Using VASP at the PBEsol level, I obtained the net spin moment per atom and density of states near the Fermi level for 14 crystals of space group P4/mmm, as tabulated below. Unlike the other columns, the mean atomic mass requires no calculation and is derived from the formula alone.

| crystal | mean atomic mass (u) | net moment per atom (μB) | DOS within 0.2 eV of the Fermi level (states/eV per atom) |
|---|---|---|---|
| Ni8PC | 51.3 | 0.2 | 1.390 |
| Fe2Ni2N | 48.6 | 1.2 | 0.992 |
| Fe5CoCuPt | 74.6 | 1.9 | 0.880 |
| FeNiPd2 | 81.8 | 1.1 | 0.839 |
| Fe5Co2NiPt2 | 84.6 | 1.8 | 0.808 |
| Fe4CoNi5 | 57.6 | 1.5 | 0.728 |
| SrNi3O4 | 41.0 | 0.2 | 0.682 |
| KYCo2O6 | 34.2 | 0.4 | 0.675 |
| Ca2CdNiO6 | 34.7 | 0.2 | 0.675 |
| Mn3Zn4Fe | 60.3 | 1.3 | 0.635 |
| K2MnCoF6 | 30.6 | 0.8 | 0.545 |
| MnAlInNi | 63.9 | 0.6 | 0.541 |
| YSc2TiO6 | 32.3 | 0.1 | 0.397 |
| La2TiFeO6 | 47.8 | 0.1 | 0.395 |

The 5 crystals that contain oxygen have a mean net spin moment per atom of 0.2 μB, against 1.2 μB for the rest. As a rule, though not without exceptions, the crystals with a larger net spin moment per atom are also those whose mean atomic mass is higher. An exception is found for K2MnCoF6 and La2TiFeO6: the net spin moment per atom of K2MnCoF6 is larger (0.8 μB against 0.1 μB), yet its mean atomic mass is lower (30.6 u against 47.8 u). Calculations of this type leave open whether each crystal can be made. Several of them are known only on paper.